The table lists the density of states near the Fermi level and work function of 14 films with (100) faces. All values come from calculations with PBEsol in SIESTA 5.4.2. The crystal structures come from an earlier relaxation with a different method, r2SCAN.

```
crystal,crystal structure,film,DOS within 0.2 eV of the Fermi level (states/eV per atom),work function (eV)
YScSb(100),P4/nmm,4.3 Å,1.661,2.6
RuWN(100),P4/nmm,5.6 Å,0.944,4.9
Cu2As(100),P4/nmm,3.8 Å,0.905,4.9
WMoN(100),I-4m2,4.2 Å,0.855,4.0
Al2CoNi(100),P2_1,4.6 Å,0.837,4.5
La2Ni2Sn(100),P4/mbm,11.2 Å,0.648,1.9
TiNiGe2(100),Pmn2_1,7.7 Å,0.631,4.2
HfNiGe2(100),Pmn2_1,7.8 Å,0.569,4.1
LaBC(100),I4mm,6.0 Å,0.560,3.3
W2MoSi4Ge2(100),Fmm2,9.2 Å,0.547,4.3
KLaNb2O6(100),I-42m,5.6 Å,0.495,2.7
HfSi(100),Pnma,6.8 Å,0.453,2.5
CrP2(100),C2/m,10.6 Å,0.447,4.7
Ti3MoSi2C6(100),C2,14.5 Å,0.329,3.7
```

The density of states near the Fermi level and the work function show no clear relation in this table. No crystal here exceeds YScSb(100) in density of states near the Fermi level (1.661 states/eV per atom), and none falls below Ti3MoSi2C6(100) (0.329 states/eV per atom). Among the crystals that contain silicon, 3 in number, the density of states near the Fermi level averages 0.443 states/eV per atom. Among the rest it averages 0.777 states/eV per atom. HfSi(100) and CrP2(100) have nearly the same density of states near the Fermi level (0.453 states/eV per atom and 0.447 states/eV per atom) but clearly different work functions (2.5 eV and 4.7 eV).